Listed are 9 point defects in crystals that contain scandium with their density of states near the Fermi level, maximum shift of a host atom and defect formation energy, as calculated with PBEsol in VASP.

```
crystal      crystal structure                                       defect  DOS within 0.4 eV of the Fermi level (states/eV per atom)  max. shift of a host atom (Å)  defect formation energy (eV)
ScTaB4                    Pmmm                 Sc vacancy, cell of 23 atoms                                                      0.173                           0.03                         5.095
Sc2CO                     R-3m                  O vacancy, cell of 27 atoms                                                      0.187                           0.07                         6.509
ScAl2              cubic Laves                 Al vacancy, cell of 23 atoms                                                      0.707                           0.11                         1.233
Sc5Si3                P6_3/mcm  Sc vacancy (15-fold site), cell of 31 atoms                                                      0.753                           0.17                         2.311
CaScPt4                  F-43m          Pt-on-Sc antisite, cell of 24 atoms                                                      0.664                           0.18                         2.622
ScZn12                  I4/mmm             H interstitial, cell of 27 atoms                                                      0.218                           0.28                         0.569
LaScIr4                  F-43m                 Sc vacancy, cell of 23 atoms                                                      0.767                           0.31                         3.049
ScHfSi                P6_3/mmc                 Hf vacancy, cell of 35 atoms                                                      0.850                           0.34                         0.096
Sc2ZrAs2Se2               Pmmm            Se interstitial, cell of 29 atoms                                                      0.296                           1.40                        -0.100
```

Maximum shift of a host atom and defect formation energy tend to move in opposite directions, a larger maximum shift of a host atom mostly going with a lower defect formation energy. Although the maximum shift of a host atom of the Sc vacancy in LaScIr4 is larger than that of the Al vacancy in ScAl2 (0.31 Å against 0.11 Å), its defect formation energy is higher (3.049 eV against 1.233 eV). All defects are neutral. Their energies are given for atoms exchanged with the pure elements.